## Table of electron affinity and band gap for films that contain sulfur

The table below lists the electron affinity and band gap of 12 films that contain sulfur. All values were calculated with SCAN in VASP 6.6.1. Before these calculations, all structures had been relaxed with r2SCAN.

| crystal | crystal structure | film | electron affinity (eV) | band gap (eV) |
|---|---|---|---|---|
| ZrHfS4(100) | I-4m2 | 7.6 Å | 4.921 | 1.067 |
| CdS(110) | zinc blende | 12.4 Å | 4.419 | 1.857 |
| Cd2HgTeS2(11-20) | P3m1 | 8.6 Å | 4.373 | 1.406 |
| CuInS2(110) | I-42d | 7.8 Å | 4.297 | 0.941 |
| InAgS2(010) | Pna2_1 | 4.1 Å | 3.877 | 2.312 |
| TlS(101) | I4/mcm | 10.2 Å | 3.696 | 1.443 |
| AgGaS2(110) | I-42d | 4.1 Å | 3.688 | 2.860 |
| ZnS(10-10) | wurtzite | 13.1 Å | 3.491 | 2.747 |
| YbS(001) | rock salt | 11.3 Å | 2.866 | 2.373 |
| KYS2(11-20) | R-3m | 4.1 Å | 2.050 | 3.526 |
| SrS(110) | rock salt | 12.7 Å | 1.730 | 2.563 |
| Li2SO4(100) | P2_1/c | 8.1 Å | 0.876 | 6.643 |

The largest band gap in the table was found for Li2SO4(100), at 6.643 eV, while the smallest band gap was that of CuInS2(110), at 0.941 eV. When the crystals were compared, those with a larger electron affinity mostly had a smaller band gap. The trend was broken by CdS(110) and CuInS2(110): although the electron affinity of CdS(110) (4.419 eV) was larger than that of CuInS2(110) (4.297 eV), its band gap (1.857 eV) was larger than that of CuInS2(110) (0.941 eV).